## Calculated lattice parameters c of crystals of space group P-31m

We calculated the lattice parameters c of 6 crystals of space group P-31m. The method was r2SCAN, and the program was the unnamed code. The results are in the table. The mean atomic mass in the table followed directly from each formula.

```
crystal,c (Å),mean atomic mass (u)
Li2ZrF6,4.641,24.34
Li2NbF6,4.602,24.53
Li2HfF6,4.620,34.04
Nb5MoN6,5.818,53.71
NbMoN2,5.740,54.22
Pd2Pt7,6.818,175.38
```

The largest lattice parameter c belonged to Pd2Pt7. It came to 6.818 Å. The smallest belonged to Li2NbF6, at 4.602 Å. Mean atomic mass and lattice parameter c tended to rise together. A higher mean atomic mass usually came with a larger lattice parameter c.

An exception appeared with Li2NbF6. Its mean atomic mass of 24.53 u exceeded the 24.34 u of Li2ZrF6. Its lattice parameter c of 4.602 Å was nonetheless smaller than that of Li2ZrF6, which was 4.641 Å. The 3 crystals that contain fluorine had a mean lattice parameter c of 4.621 Å. The others averaged 6.125 Å.